Density, formation energy and volume per atom of crystals of space group P-1

We calculated density, formation energy and volume per atom for 7 crystals of space group P-1 with r2SCAN+D3(BJ), using the unnamed code. The table gives the results.

\begin{tabular}{lrrr}
\hline
crystal & density (g/cm³) & formation energy (eV/atom) & volume per atom (Å³) \\
\hline
H2C7O6 & 1.97 & -0.224 & 10.210 \\
H7C14BrN2 & 1.82 & 0.038 & 10.780 \\
H7C14IN2 & 2.06 & 0.053 & 11.091 \\
TeH5C9ClO & 2.37 & -0.098 & 12.035 \\
HC4NCl & 1.87 & 0.068 & 12.512 \\
H2C9S2Br2N2 & 2.46 & 0.075 & 14.393 \\
H2SeC6S2I2 & 3.40 & 0.213 & 17.684 \\
\hline
\end{tabular}

A larger volume per atom generally goes with a higher formation energy in this set. TeH5C9ClO departs from this. Its volume per atom is larger than that of H7C14BrN2 (12.035 Å³ against 10.780 Å³), yet its formation energy is lower (-0.098 eV/atom against 0.038 eV/atom). H2SeC6S2I2 has the highest formation energy in the table, 0.213 eV/atom. The lowest formation energy, -0.224 eV/atom, belongs to H2C7O6.

Calculations of this kind do not show whether all of these crystals can be made, and some exist only on paper.